## Computed elastic constant C11, volume per atom and bulk modulus of crystals that contain niobium

Covered here: 13 crystals that contain niobium, each with its elastic constant C11, volume per atom and bulk modulus as calculated by MACE-MPA-0 in MACE 0.3.16.

```
crystal,structure,C11 (GPa),volume per atom (Å³),bulk modulus (GPa)
NaLiNbSbS6,R3,66.91,24.574,25.77
RbKNb2O6,P4mm,167.27,16.771,41.72
LiNbO3,R3c,170.79,11.183,94.25
Ta5NbV2S12,P321,218.44,17.496,100.79
TaNbAg2O6,P4/m,237.21,12.680,159.60
Nb3Co3Si2Ge,P-6,292.38,13.759,206.86
Nb7W,Im-3m,301.78,17.909,192.18
K2NbRuO6,Fm-3m,308.69,12.792,156.79
TaNbMo,P3m1,313.44,17.261,232.74
TaNb2Co8Mo,R3m,334.93,12.623,224.59
Nb2CoIr,P4/mmm,340.91,15.325,225.01
Ti2NbN3,P-3m1,462.13,9.964,270.54
TiNbW3N5,P3m1,680.76,10.011,408.82
```

In general, a higher elastic constant C11 goes with a higher bulk modulus in this table. K2NbRuO6 and Nb3Co3Si2Ge run against this tendency: K2NbRuO6 has the higher elastic constant C11 of the two (308.69 GPa against 292.38 GPa), yet its bulk modulus is lower (156.79 GPa against 206.86 GPa). TiNbW3N5 has the highest elastic constant C11 in the table, at 680.76 GPa, and NaLiNbSbS6 the lowest, at 66.91 GPa.